# Lutetium-doped crystals: change in volume per atom, substitution energy and distance to the site's neighbours

For 9 lutetium-doped crystals, the change in volume per atom, substitution energy and distance to the site's neighbours were calculated with PET-OMAD-S using UPET 0.3.1. The results are given in the table.

```
crystal    crystal structure                      defect  change in volume (%)  substitution energy (eV)  mean distance to neighbours (Å)
Pt                       fcc  Lu-doped, cell of 36 atoms                  1.04                      -3.1                           2.7947
CdS                 wurtzite  Lu-doped, cell of 36 atoms                  0.84                      -2.1                           2.5494
MoN                 P6_3/mmc  Lu-doped, cell of 32 atoms                  1.48                      -1.8                           2.2685
CdSe                wurtzite  Lu-doped, cell of 36 atoms                  1.00                      -1.6                           2.6839
La3Si2                P4/mbm  Lu-doped, cell of 30 atoms                 -1.14                      -0.1                           3.0490
ScIr2            cubic Laves  Lu-doped, cell of 24 atoms                  0.60                       0.2                           3.1005
HfN                rock salt  Lu-doped, cell of 54 atoms                  0.34                       0.3                           2.2938
CaGaAgSb2               P3m1  Lu-doped, cell of 30 atoms                 -1.05                       0.4                           3.4121
BaTaO3      cubic perovskite  Lu-doped, cell of 40 atoms                 -0.09                       2.8                           2.8022
```

With some exceptions, the crystals with a higher substitution energy are those with a smaller change in volume per atom. Although the substitution energy of Lu-doped HfN (0.3 eV) is higher than that of Lu-doped La3Si2 (-0.1 eV), the change in volume per atom of Lu-doped HfN (0.34 %) is larger than that of Lu-doped La3Si2 (-1.14 %). With 2.8 eV, the substitution energy of Lu-doped BaTaO3 is the highest in the set. With -3.1 eV, that of Lu-doped Pt is the lowest. The defects are treated as neutral. Defect energies are given with respect to exchange of atoms with the pure elements.